Computed values of ionisation energy, electron affinity and band gap in films with (100) faces

Below are ionisation energy, electron affinity and band gap for 10 films with (100) faces. Every value is a calculated result. The calculations used PBE and were run in CP2K 2026.2.

\begin{tabular}{lrrrrr}
\hline
crystal & crystal structure & film & ionisation energy (eV) & electron affinity (eV) & band gap (eV) \\
\hline
BaSrF4(100) & Pmn2\_1 & 4.0 Å & 7.794 & 1.4 & 6.4 \\
Sc5InN6(100) & C2/m & 6.8 Å & 3.820 & 3.0 & 0.8 \\
MgSiO3(100) & C2/m & 12.6 Å & 7.902 & 3.5 & 4.4 \\
Mg2Zn3O5(100) & C2/m & 6.8 Å & 5.242 & 3.9 & 1.3 \\
ScPO4(100) & I-4 & 14.3 Å & 6.863 & 4.2 & 2.7 \\
HfTiO4(100) & C2 & 4.9 Å & 8.064 & 4.3 & 3.8 \\
SiO2(100) & rutile & 4.2 Å & 9.170 & 4.3 & 4.8 \\
In2SeS(100) & Pmn2\_1 & 4.1 Å & 5.656 & 4.5 & 1.1 \\
Al2GaInN4(100) & I-4 & 6.9 Å & 4.769 & 4.6 & 0.2 \\
GeSnO4(100) & P-42\_1m & 4.7 Å & 8.288 & 5.8 & 2.5 \\
\hline
\end{tabular}

As a rule, the ionisation energy is higher in crystals whose band gap is larger. Compare BaSrF4(100) with GeSnO4(100). The band gap is 6.4 eV for BaSrF4(100) and 2.5 eV for GeSnO4(100), so it is larger for BaSrF4(100). The ionisation energy is 7.794 eV for BaSrF4(100) and 8.288 eV for GeSnO4(100), which is lower for BaSrF4(100). The ionisation energy ranges from 3.820 eV for Sc5InN6(100) to 9.170 eV for SiO2(100). Consider the 3 crystals that contain indium. Their ionisation energy averages 4.748 eV. The remaining crystals average 7.618 eV.